What follows is a table of 16 films that contain silicon. The ionisation energy, minimum direct gap and surface energy in it were calculated at the PBE level with VASP.

\begin{tabular}{lrrrrr}
\hline
crystal & crystal structure & film & ionisation energy (eV) & minimum direct gap (eV) & surface energy (J/m²) \\
\hline
SiO2(100) & rutile & 4.2 Å & 8.89 & 4.626 & 0.935 \\
Y2Si2O7(110) & C2/m & 5.4 Å & 6.09 & 3.695 & 1.012 \\
MgSiO3(11-20) & R-3 & 4.8 Å & 6.64 & 3.668 & 1.176 \\
SiS2(110) & I-42d & 13.4 Å & 6.77 & 2.506 & 0.557 \\
SiGeO4(010) & Cmmm & 15.5 Å & 7.68 & 2.151 & 0.923 \\
MgSiP2(010) & Pna2\_1 & 8.1 Å & 5.59 & 1.673 & 0.648 \\
MgSiN2(11-20) & R3m & 7.7 Å & 4.82 & 1.495 & 0.960 \\
MgSiAs2(010) & Pna2\_1 & 12.6 Å & 5.31 & 1.481 & 0.497 \\
Si2GeC(11-20) & R3m & 3.6 Å & 5.00 & 1.050 & 0.747 \\
Si2GeSnC2(11-20) & P3m1 & 3.5 Å & 4.64 & 0.872 & 0.624 \\
HfSiC2(11-20) & R3m & 6.6 Å & 3.79 & 0.833 & 1.515 \\
Zn3Si2GeN6(10-10) & P31m & 9.4 Å & 5.13 & 0.699 & 1.031 \\
SiPb(11-20) & wurtzite & 8.8 Å & 4.60 & 0.611 & 0.532 \\
Si3Ge4C(11-20) & P3m1 & 3.8 Å & 4.85 & 0.561 & 0.614 \\
SiC3(11-20) & R3m & 5.7 Å & 5.08 & 0.542 & 1.057 \\
TiSiC2(10-10) & P6\_3mc & 13.8 Å & 3.31 & 0.318 & 1.700 \\
\hline
\end{tabular}

In this table I can't see any clear relation between ionisation energy and surface energy.